For 16 crystals that contain magnesium, we report the mean nearest-neighbour distance, basal-plane lattice thermal conductivity at 300 K and minimum optical phonon frequency as obtained from calculations with r2SCAN, run in the unnamed plane-wave code. The column with the mean atomic mass is taken from the formula of each crystal rather than from the calculations.

```
crystal              mean nearest-neighbour distance (Å)  mean atomic mass (u)  basal-plane lattice thermal conductivity at 300 K (W/(m K))  min. optical phonon at Γ (cm⁻¹)
MgTe (P4_2/mnm)                                   2.7816                  76.0                                                            5                             15.2
MgCd4Te3Se2 (R3m)                                 2.7065                 101.5                                                            4                             22.2
MgSe (P4_2/mnm)                                   2.5550                  51.6                                                            9                             27.2
MgZn5Se2S4 (P3m1)                                 2.3579                  53.1                                                           15                             33.6
MgZn4Te5 (I-4m2)                                  2.6670                  92.4                                                           14                             38.6
Mg2Zn2CdSe5 (I-4m2)                               2.5182                  68.7                                                            9                             41.6
MgS (P4_2/mnm)                                    2.4312                  28.2                                                           18                             45.9
Mg2AlAgSe4 (I-42m)                                2.4735                  62.4                                                            3                             47.5
MgCu2GeTe4 (I-42m)                                2.6107                  91.8                                                            7                             49.8
MgO (R-3m)                                        2.1024                  20.2                                                           23                             58.8
MgZn4S5 (I-4m2)                                   2.3487                  44.6                                                           20                             64.0
Mg2TeSe (I-42d)                                   2.6402                  63.8                                                           11                             67.6
MgZn4O5 (I-4m2)                                   1.9695                  36.6                                                           35                             89.5
Mg3ZnSn2O8 (R-3m)                                 2.0020                  36.0                                                           20                            147.4
MgHfN2 (R-3m)                                     2.2199                  57.7                                                           22                            156.5
MgZrN2 (R-3m)                                     2.2388                  35.9                                                           19                            164.3
```

The basal-plane lattice thermal conductivity at 300 K is highest for MgZn4O5, with 35 W/(m K), and lowest for Mg2AlAgSe4, with 3 W/(m K). As a rule, though not without exceptions, the crystals whose basal-plane lattice thermal conductivity at 300 K is higher are those whose mean nearest-neighbour distance is smaller. An example that runs the other way is MgZn4Te5, whose basal-plane lattice thermal conductivity at 300 K of 14 W/(m K) is higher than the 3 W/(m K) of Mg2AlAgSe4, while its mean nearest-neighbour distance, 2.6670 Å, is larger than the 2.4735 Å found for Mg2AlAgSe4. The basal-plane lattice thermal conductivity at 300 K decreases throughout the series MgS 18 W/(m K), MgSe 9 W/(m K), MgTe 5 W/(m K), in which only one element changes, going down its group.